## Results for crystals of space group Pmn2_1: band gaps

The table below gives the band gaps of 12 crystals of space group Pmn2_1, as calculated with G0W0@PBE in VASP. The crystal structures had been relaxed with PBE before these calculations were made. The mean atomic mass is listed for reference. It follows from the formula and is not a result of the calculations.

| crystal | mean atomic mass (u) | band gap (eV) |
|---|---|---|
| GaAlN2 | 31 | 4.11 |
| SnSiO4 | 35 | 3.57 |
| InHO2 | 37 | 3.00 |
| InAlN2 | 42 | 1.85 |
| GaInN2 | 53 | 0.84 |
| AuHO2 | 57 | 3.03 |
| GaInP2 | 62 | 1.43 |
| Ga2SeS | 63 | 2.17 |
| Al2SbAs | 63 | 1.46 |
| RuAsP | 69 | 0.83 |
| Ga2TeS | 75 | 1.42 |
| OsAsP | 99 | 1.04 |

The band gap ranges from 0.83 eV for RuAsP to 4.11 eV for GaAlN2. The band gap and the mean atomic mass broadly run in opposite directions: the crystals with a larger band gap mostly have a lower mean atomic mass. This does not hold for Ga2SeS and GaInN2. The band gap of Ga2SeS is larger (2.17 eV against 0.84 eV), but its mean atomic mass is higher, at 63 u against 53 u. Another case of this kind is given by AuHO2 and InAlN2. The band gap of AuHO2 is larger, at 3.03 eV against 1.85 eV, but the mean atomic mass of AuHO2 is higher, with 57 u compared with 42 u for InAlN2.